# Crystals that contain molybdenum compared by mean nearest-neighbour distance, maximum zone-centre phonon frequency without LO shift and density of states near the Fermi level

We calculated the mean nearest-neighbour distance, maximum zone-centre phonon frequency without LO shift and density of states near the Fermi level of 11 crystals that contain molybdenum with PBE, running the calculations in CP2K. The table gathers the results. One column needs no calculation at all: the mean atomic mass comes straight from the formula.

```
crystal,structure,mean atomic mass (u),mean nearest-neighbour distance (Å),"max. phonon at Γ, no LO shift (cm⁻¹)",DOS within 0.2 eV of the Fermi level (states/eV per atom)
TaMo3,Cu3Au type,117.20,2.8678,214.5,1.5
PtIrWMo,Pmm2,166.77,2.7525,235.8,0.5
TiAlWMo,F-43m,88.66,2.7350,327.7,1.1
TiRe2Mo,Heusler,129.06,2.7061,277.1,0.4
MoSiGe,I4mm,65.55,2.6399,344.6,0.1
TaMoC2,P-3m1,75.23,2.2382,641.1,0.6
NbMoN2,P-6m2,54.22,2.2028,555.9,0.5
MoN,WC type,54.98,2.1923,480.5,0.6
TiMoN2,P4/mmm,42.96,2.1426,495.0,0.6
MoN,wurtzite,54.98,1.9924,707.0,0.7
MoSiO4,Cmmm,31.34,1.8268,851.4,0.4
```

Start by finding the ends of the range. MoSiO4 has the highest maximum zone-centre phonon frequency without LO shift in the table, 851.4 cm⁻¹, and TaMo3 has the lowest maximum zone-centre phonon frequency without LO shift, 214.5 cm⁻¹. In this table, maximum zone-centre phonon frequency without LO shift and mean nearest-neighbour distance tend to pull against each other, with a higher maximum zone-centre phonon frequency without LO shift in most cases pairing with a smaller mean nearest-neighbour distance. TaMoC2 and MoN (WC type) run against this tendency. TaMoC2 has the higher maximum zone-centre phonon frequency without LO shift of the two (641.1 cm⁻¹ and 480.5 cm⁻¹), while its mean nearest-neighbour distance is larger (2.2382 Å and 2.1923 Å).